The table below summarises the isotopically pure lattice thermal conductivity at 300 K, lattice parameter a and maximum zone-centre phonon frequency without LO shift of 10 crystals of space group P3m1 that contain sulfur. All values were obtained from PBEsol calculations performed in VASP 6.6.1.

\begin{tabular}{lrrr}
\hline
crystal & lattice thermal conductivity at 300 K, single isotopes (W/(m K)) & a (Å) & max. phonon at Γ, no LO shift (cm⁻¹) \\
\hline
Cd3HgS4 & 4 & 4.1405 & 294.3 \\
Zn2TeS & 10 & 4.0437 & 297.5 \\
Zn2Cd2TeS3 & 2 & 4.0387 & 322.1 \\
Zn3TeS2 & 11 & 3.9598 & 328.3 \\
Mg2Zn2TeS3 & 5 & 4.0002 & 389.1 \\
MgZn2SeS2 & 14 & 3.9197 & 356.1 \\
ZnBeHgS3 & 2 & 3.7533 & 588.8 \\
ScCuS2 & 5 & 3.7023 & 370.7 \\
MgZn3S4 & 18 & 3.8324 & 388.7 \\
MgCd2S3 & 11 & 4.0859 & 354.8 \\
\hline
\end{tabular}

Of the crystals considered, ZnBeHgS3 has the highest maximum zone-centre phonon frequency without LO shift, at 588.8 cm⁻¹, whereas Cd3HgS4 has the lowest, at 294.3 cm⁻¹. On the whole, the data show an inverse tendency, with a smaller lattice parameter a mostly found alongside a higher maximum zone-centre phonon frequency without LO shift. Comparing Mg2Zn2TeS3 with MgZn2SeS2 illustrates a departure from the trend. With a maximum zone-centre phonon frequency without LO shift of 389.1 cm⁻¹ against 356.1 cm⁻¹, Mg2Zn2TeS3 might be expected to follow the pattern, yet its lattice parameter a of 4.0002 Å is larger than the 3.9197 Å found for MgZn2SeS2.